## Crystals of space group Pmm2: Debye temperature and minimum optical phonon frequency

The table lists 12 crystals of space group Pmm2 together with their Debye temperature and minimum optical phonon frequency, as calculated with MACE-MPA-0+D3(BJ) in MACE. The mean atomic mass is given by the formula of each crystal and is not an output of the calculations.

| crystal | mean atomic mass (u) | elastic Debye temperature (K) | min. optical phonon at Γ (cm⁻¹) |
|---|---|---|---|
| BaSn2PbO6 | 67.8 | 429.2 | 43 |
| SrSn2PbO6 | 62.8 | 440.7 | 50 |
| KLaZr2O6 | 45.6 | 494.4 | 49 |
| Ca2ScNbO6 | 31.4 | 493.1 | 55 |
| Al2Ga4Sb3P3 | 65.9 | 314.5 | 48 |
| Al3In3Sb5As | 92.4 | 218.7 | 35 |
| ZnCdHg2Te4 | 136.2 | 147.9 | 22 |
| KLaHf2O6 | 63.1 | 459.3 | 40 |
| SrZr2PbO6 | 57.3 | 401.4 | 51 |
| BaHf2PbO6 | 79.8 | 412.7 | 28 |
| Al4As3P | 45.5 | 389.5 | 89 |
| ZrHfSeO3 | 66.1 | 330.1 | 73 |

As a rough rule here, the higher the mean atomic mass, the lower the minimum optical phonon frequency. A case that breaks the pattern is ZrHfSeO3 next to KLaZr2O6. Its mean atomic mass is higher, 66.1 u compared with 45.6 u, and still its minimum optical phonon frequency is higher, 73 cm⁻¹ compared with 49 cm⁻¹. Al4As3P comes out on top for minimum optical phonon frequency with 89 cm⁻¹, while ZnCdHg2Te4 sits at the bottom with 22 cm⁻¹. With a mean atomic mass of 45.6 u for KLaZr2O6 and 45.5 u for Al4As3P, the two are close, yet the minimum optical phonon frequency is 49 cm⁻¹ for KLaZr2O6 and 89 cm⁻¹ for Al4As3P.